## Computed values of distance to the site's neighbours, density of states near the Fermi level and change in volume per atom for point defects in crystals that contain nitrogen

The following table gives the calculated distance to the site's neighbours, density of states near the Fermi level and change in volume per atom of 7 point defects in crystals that contain nitrogen. The calculations were carried out with PBEsol in the unnamed plane-wave code.

\begin{tabular}{lrrrrr}
\hline
crystal & crystal structure & defect & mean distance to neighbours (Å) & DOS within 0.4 eV of the Fermi level (states/eV per atom) & change in volume (\%) \\
\hline
Hf2Ti3C2N3 & R3m & 16.7\% Cl & 2.709 & 0.405 & 6.487 \\
Ti2CN & R-3m & 14.3\% Se & 2.369 & 0.338 & 5.421 \\
Zr2Hf2TiN5 & R3m & Sn-doped, cell of 40 atoms & 2.243 & 0.340 & 0.975 \\
MoN & P6\_3/mmc & 6.25\% Na & 2.236 & 0.370 & 0.208 \\
Ti3Nb2CN4 & Cm & W-doped, cell of 30 atoms & 2.156 & 0.398 & -0.462 \\
ZrMoN2 & P-6m2 & 25\% W & 2.100 & 0.411 & 0.036 \\
TiNbCN & P-6m2 & 11.1\% Mn & 2.096 & 0.456 & -0.224 \\
\hline
\end{tabular}

Of all entries, the distance to the site's neighbours of Hf2Ti3C2N3 with 16.7% Cl is the largest, with 2.709 Å. The distance to the site's neighbours of TiNbCN with 11.1% Mn is the smallest, with 2.096 Å. A tendency is seen for the distance to the site's neighbours to increase with the change in volume per atom: crystals with a larger change in volume per atom mostly show a larger distance to the site's neighbours. An exception is provided by ZrMoN2 with 25% W and W-doped Ti3Nb2CN4. The change in volume per atom is larger for ZrMoN2 with 25% W, at 0.036 % compared with -0.462 %, yet the distance to the site's neighbours of ZrMoN2 with 25% W is smaller, at 2.100 Å compared with 2.156 Å.